## Crystals of the CdI2 type that contain selenium: density and lattice parameter a

The table lists the density and lattice parameter a of 6 crystals of the CdI2 type that contain selenium, calculated with vdW-DF-cx in SIESTA 5.4.2. Unlike the other columns, the mean atomic mass comes from the formula alone.

\begin{tabular}{lrrr}
\hline
crystal & mean atomic mass (u) & density (g/cm³) & a (Å) \\
\hline
TiSe2 & 68.6 & 5.27 & 3.54 \\
ZrSe2 & 83.1 & 5.61 & 3.75 \\
GeSe2 & 76.9 & 5.64 & 3.66 \\
SnSe2 & 92.2 & 5.94 & 3.89 \\
HfSe2 & 112.1 & 7.66 & 3.72 \\
PtSe2 & 117.7 & 9.39 & 3.76 \\
\hline
\end{tabular}

- On the whole, the lattice parameter a rises with the mean atomic mass.
- HfSe2 and ZrSe2 run against this: HfSe2 has the higher mean atomic mass (112.1 u against 83.1 u), yet its lattice parameter a is smaller, 3.72 Å against 3.75 Å.
- Of all the entries, SnSe2 has the largest lattice parameter a, at 3.89 Å. The smallest lattice parameter a, 3.54 Å, is found for TiSe2.
- Down one group of the periodic table, the lattice parameter a follows no single direction: TiSe2 3.54 Å, ZrSe2 3.75 Å, HfSe2 3.72 Å.